Point defects in crystals that contain caesium: gap between filled and empty levels and maximum atomic spin moment

This entry collects 13 point defects in crystals that contain caesium. For each one, the gap between filled and empty levels and maximum atomic spin moment were calculated with PBE, and the runs were done in CP2K 2026.2.

```
crystal     crystal structure                                                                     defect  gap between filled and empty levels (eV)  max. spin moment of an atom (μB)
CsCaYTe3                 Cmcm                                                 Bi-doped, cell of 36 atoms                                       0.2                             0.719
CsAuCl3                I4/mmm                                                 Zn-doped, cell of 30 atoms                                       0.1                             0.371
Cs2GeCl6                Fm-3m                                                 Al-doped, cell of 36 atoms                                       0.0                             0.145
Cs3BiSbBr9               P3m1                                Br vacancy (next to 1 Sb), cell of 27 atoms                                       0.6                             0.841
CsK3Cl4                 Pm-3m                                 Cl vacancy (next to 6 K), cell of 31 atoms                                       0.1                             0.175
Cs2LiCl3                 Cmcm                                                 Se-doped, cell of 24 atoms                                       0.4                             0.952
CsI                 CsCl type                                          Cu interstitial, cell of 33 atoms                                       0.3                             0.509
CsBr                   I4/mmm  H interstitial, −1.5% biaxial strain in the (001) plane, cell of 33 atoms                                       2.4                             0.868
Cs2RbF3                  Fmmm        Se-doped, −1.2% biaxial strain in the (110) plane, cell of 30 atoms                                       0.5                             0.932
Cs2SnCl6                Fm-3m                                               Cs vacancy, cell of 35 atoms                                       0.0                             0.048
CsAlO2                  Fd-3m                                                  N-doped, cell of 32 atoms                                       0.0                             0.882
Cs3Sb2Cl9                P321                                               Sb vacancy, cell of 27 atoms                                       0.1                             0.488
CsCaCl3                  Cmmm        Bi-doped, −1.5% biaxial strain in the (110) plane, cell of 30 atoms                                       0.9                             0.893
```

The largest maximum atomic spin moment in the table belongs to Se-doped Cs2LiCl3, at 0.952 μB. At the other end, the Cs vacancy in Cs2SnCl6 has the smallest maximum atomic spin moment, at 0.048 μB. Looking down the table, you will see that a larger gap between filled and empty levels mostly comes with a larger maximum atomic spin moment, although not in every case. Compare Se-doped Cs2LiCl3 with the H interstitial in CsBr. The maximum atomic spin moment is 0.952 μB for Se-doped Cs2LiCl3 and 0.868 μB for the H interstitial in CsBr, so Se-doped Cs2LiCl3 has the larger maximum atomic spin moment. Even so, its gap between filled and empty levels is smaller: 0.4 eV against 2.4 eV.